Here are 19 sulfur-doped crystals that contain oxygen, each with its change in volume per atom, gap between filled and empty levels and distance to the site's neighbours. The numbers come from calculations with PBEsol, run in the unnamed plane-wave code.

| crystal | crystal structure | defect | change in volume (%) | gap between filled and empty levels (eV) | mean distance to neighbours (Å) |
|---|---|---|---|---|---|
| Ba3SiO5 | I4/mcm | S-doped, cell of 36 atoms | 4.1 | 3.414 | 2.1016 |
| Ba2SnO4 | I4/mmm | S-doped, cell of 35 atoms | 4.2 | 2.415 | 2.3986 |
| SrSiO3 | C2/c | S-doped, cell of 30 atoms | 4.9 | 4.120 | 2.0410 |
| Sr2Hf3O8 | C2/m | S-doped, cell of 26 atoms | 2.7 | 3.682 | 2.5023 |
| ZrHf2TiO8 | C222 | S-doped, cell of 48 atoms | 1.1 | 2.297 | 2.4204 |
| ZnGeO3 | R3c | S-doped, cell of 40 atoms | 3.6 | 1.075 | 2.1953 |
| SrAl4O7 | C2/c | S-doped, cell of 24 atoms | 3.6 | 3.622 | 2.2690 |
| Ca2Ga2O5 | Ima2 | S-doped, cell of 36 atoms | 4.5 | 1.932 | 2.2570 |
| Ca2SiO4 | I4/mmm | S-doped, cell of 35 atoms | 6.0 | 3.728 | 2.1595 |
| CaSiO3 | cubic perovskite | S-doped, cell of 40 atoms | 4.5 | 2.646 | 2.0904 |
| Ba2ZrO4 | I4/mmm | S-doped, cell of 35 atoms | 4.2 | 2.740 | 2.4574 |
| YGaO3 | P6_3cm | S-doped, cell of 30 atoms | 4.3 | 2.539 | 2.2004 |
| In2Ge2O7 | Fd-3m | S-doped, cell of 44 atoms | 3.4 | 0.577 | 2.2492 |
| MgVO3 | Cmcm | S-doped, cell of 40 atoms | 1.9 | 0.515 | 2.0498 |
| MgWO4 | P2/c | S-doped, cell of 24 atoms | 8.4 | 2.284 | 2.1747 |
| SiO2 | P1 | S-doped, cell of 60 atoms | 1.3 | 4.853 | 2.1101 |
| Ba2LaNbO6 | C2/m | S-doped, cell of 40 atoms | 2.7 | 2.847 | 2.4777 |
| MgTi2O5 | Cmcm | S-doped, cell of 48 atoms | 2.3 | 2.070 | 2.3624 |
| BaWO4 | I4_1/a | S-doped, cell of 24 atoms | 4.4 | 3.385 | 2.1902 |

Sorting the crystals by gap between filled and empty levels does not sort them by change in volume per atom in any recognisable way. Of all the crystals here, S-doped SiO2 has the largest gap between filled and empty levels, at 4.853 eV. S-doped MgVO3 has the smallest, at 0.515 eV.